**Effective electron mass and formation energy in crystals that contain zirconium**

This table gives effective electron mass and formation energy for 6 crystals that contain zirconium, all values calculated with PBEsol in Quantum ESPRESSO 7.5.

| crystal | electron mass (mₑ) | formation energy (eV/atom) |
|---|---|---|
| Sr2ZrHfO6 (Pmna) | 0.6 | −3.4428 |
| Zr3HfO8 (R-3m) | 0.8 | −3.5214 |
| KYZr2O6 (P4/mmm) | 0.5 | −3.1522 |
| ZrHfPb2O6 (P4mm) | 0.3 | −2.5805 |
| Zr2HfSiO8 (P-4m2) | 0.4 | −3.0734 |
| ZrHfO4 (Pc) | 1.4 | −3.5817 |

Sorted by formation energy, the crystals appear in precisely the opposite order to that by effective electron mass. The highest formation energy, −2.5805 eV/atom, belongs to ZrHfPb2O6, the lowest, −3.5817 eV/atom, to ZrHfO4.